## Calculated density and mean nearest-neighbour distance of crystals that contain tellurium

Calculations with MACE-MPA-0 in MACE 0.3.16 gave the density and mean nearest-neighbour distance of 21 crystals that contain tellurium. The table shows the results. Unlike the other columns, the mean atomic mass is not computed. It is fixed by the formula.

| crystal | structure | density (g/cm³) | mean atomic mass (u) | mean nearest-neighbour distance (Å) |
|---|---|---|---|---|
| LaCrTeO6 | P312 | 5.56 | 46.1 | 2.0175 |
| Mg3TeSeS | Imm2 | 3.07 | 51.9 | 2.5896 |
| Zn2TeS | P4/mmm | 5.91 | 72.6 | 2.7048 |
| ZnBeTe2 | P3m1 | 5.20 | 82.4 | 2.5246 |
| Al3Te4 | Fd-3m | 4.96 | 84.5 | 2.7263 |
| Ge6Sn2TeSe7 | Pm | 5.51 | 84.6 | 2.7119 |
| Cd6TeSe4S | P3m1 | 5.19 | 95.8 | 2.6868 |
| Cd3TeSeS | P3m1 | 5.15 | 96.0 | 2.6719 |
| Zn2GaCuTe4 | I-42m | 5.51 | 96.8 | 2.6386 |
| Co3Te4 | Fd-3m | 7.74 | 98.2 | 2.4684 |
| Sn2TeS | R-3m | 5.72 | 99.3 | 3.0178 |
| Sr4Te3Se | Pm-3m | 4.64 | 101.5 | 3.3126 |
| Ge3SnTe4 | C2/m | 6.19 | 105.9 | 3.0239 |
| ZnCdTe2 | Cm | 5.42 | 108.2 | 2.7398 |
| AgSbTeSe | P3m1 | 6.68 | 109.1 | 2.9605 |
| MgZn2PbTe4 | P-4m2 | 5.14 | 109.1 | 2.7835 |
| GeSb2Te4 | I-4m2 | 6.11 | 118.1 | 3.0013 |
| Sr2NbBiTe6 | P-3m1 | 5.53 | 124.3 | 3.0085 |
| SnPbTe2 | P4/mmm | 7.07 | 145.3 | 3.2432 |
| IrTe2 | CdI2 type | 9.74 | 149.1 | 2.6834 |
| CdPb5Te6 | C2/m | 7.74 | 159.5 | 3.1809 |

Crystals with a higher mean atomic mass mostly have a larger mean nearest-neighbour distance as well. IrTe2 and Sn2TeS go against this trend. IrTe2 has the higher mean atomic mass of the two, 149.1 u against 99.3 u. Yet its mean nearest-neighbour distance is smaller: 2.6834 Å against 3.0178 Å.

Co3Te4 and Zn2TeS are another exception. Co3Te4 has the higher mean atomic mass, with 98.2 u against 72.6 u. Yet its mean nearest-neighbour distance is smaller than that of Zn2TeS, with 2.4684 Å against 2.7048 Å. Co3Te4 and Sn2TeS match closely in mean atomic mass (98.2 u, 99.3 u). Yet the mean nearest-neighbour distance of Co3Te4 is 2.4684 Å, while that of Sn2TeS is 3.0178 Å. The smallest mean nearest-neighbour distance belongs to LaCrTeO6 (2.0175 Å). The largest belongs to Sr4Te3Se (3.3126 Å).